We calculated the shear modulus, transverse speed of sound and mean nearest-neighbour distance of 10 crystals that contain palladium. The method was PET-MAD-S 1.6, and the runs were done in UPET 0.3.1.

```
crystal        structure  shear modulus (GPa)  transverse speed of sound (km/s)  mean nearest-neighbour distance (Å)
YInPd       half-Heusler                   17                             1.573                                 2.88
SrPdP           P6_3/mmc                   34                             2.435                                 2.69
Cs2Pd3S4            Fmmm                   11                             1.513                                 2.64
Pd4Si3Ge              Pm                   60                             2.746                                 2.45
YCdPd       half-Heusler                   10                             1.221                                 2.87
Al3Pd4Sn              R3                   55                             2.552                                 2.60
CaPdBN            P4/nmm                   64                             3.480                                 1.84
AuPd              P4/mmm                   38                             1.566                                 2.82
Ti2PdPtSi4            Pm                   41                             2.393                                 2.46
AuPdSnSb            P3m1                   16                             1.250                                 2.76
```

In the table, YInPd has the largest mean nearest-neighbour distance. That value is 2.88 Å. At the other end sits CaPdBN, with 1.84 Å. Put the shear modulus next to the mean nearest-neighbour distance. Where the shear modulus is higher, the mean nearest-neighbour distance is mostly smaller. AuPd and Cs2Pd3S4 break the pattern. The shear modulus of AuPd is higher: 38 GPa against 11 GPa. But its mean nearest-neighbour distance is larger: 2.82 Å against 2.64 Å.